# Calculated Young's modulus and volume per atom of crystals that contain zinc

For 18 crystals that contain zinc we calculated the Young's modulus and volume per atom with PET-OMAD-S in UPET, and the results are in the table below.

```
crystal               Young's modulus (GPa)  volume per atom (Å³)
ZnBe5 (P6/mmm)                       206.41                   9.2
Zn3BeCd3Se7 (R3m)                     58.44                  24.0
ZnO (wurtzite)                       105.71                  11.8
NaLiZn3Te4 (P-43m)                    25.85                  28.2
NaZn3 (Cu3Au type)                    55.98                  16.8
Zn2HgSeS2 (Imm2)                      67.39                  22.0
ZnCdTe2 (R3m)                         47.59                  31.1
ZnCdAsCl (R3m)                        32.56                  25.5
ZnCdW2O8 (P2)                        107.31                  11.8
LiZnN (half-Heusler)                 221.17                   9.5
HfZnN2 (I4_1/amd)                    264.53                  11.0
Zn5Te3Se2 (R3m)                       63.34                  25.7
Zn2Si (antifluorite)                  26.72                  16.4
CaZn2BiAs (P3m1)                      39.66                  23.4
Zn4CdTe5 (R3m)                        53.85                  29.2
MgZn3Te4 (P-43m)                      51.51                  29.3
ZnSiN2 (P-6m2)                       199.40                  10.0
ZnSiAsP (P3m1)                        99.45                  20.3
```

The highest Young's modulus in the table belongs to HfZnN2 (264.53 GPa), the lowest Young's modulus to NaLiZn3Te4 (25.85 GPa). There is a rough trend that the Young's modulus is lower where the volume per atom is larger. Zn5Te3Se2 and Zn2Si do not follow this. The volume per atom of Zn5Te3Se2 is larger (25.7 Å³ versus 16.4 Å³), but its Young's modulus of 63.34 GPa is higher than the 26.72 GPa of Zn2Si. If we split the table, the 3 crystals that contain nitrogen average 228.37 GPa in Young's modulus, and the remaining ones 69.45 GPa.